# Calculated bulk modulus and volume per atom for crystals that contain gallium

Below are the bulk modulus and volume per atom of 10 crystals that contain gallium. The calculations used PET-MAD-S 1.6 as implemented in UPET.

| crystal | bulk modulus (GPa) | volume per atom (Å³) |
|---|---|---|
| Ga2BSb2As (P3m1) | 66 | 23.1 |
| AlGa2In3P6 (P3m1) | 72 | 23.0 |
| ScAl2GaN4 (P4mm) | 231 | 9.4 |
| GaInN2 (P3m1) | 158 | 13.4 |
| NaGaF4 (Cmcm) | 66 | 12.9 |
| Al2Ga2BiSb3 (Pmm2) | 48 | 29.9 |
| Al2Ga2P3N (Cm) | 99 | 17.5 |
| AlGaInAs3 (C222_1) | 63 | 24.6 |
| Ga2Pd (I4/mcm) | 103 | 16.1 |
| Ga4InAsP4 (R3m) | 72 | 21.8 |

The volume per atom and the bulk modulus tend to move in opposite directions: a larger volume per atom usually comes with a lower bulk modulus. Al2Ga2P3N and NaGaF4 run counter to this tendency. The volume per atom of Al2Ga2P3N (17.5 Å³) exceeds that of NaGaF4 (12.9 Å³), whereas the bulk modulus of Al2Ga2P3N (99 GPa) is higher than that of NaGaF4 (66 GPa). The bulk modulus is highest for ScAl2GaN4, at 231 GPa, and lowest for Al2Ga2BiSb3, at 48 GPa.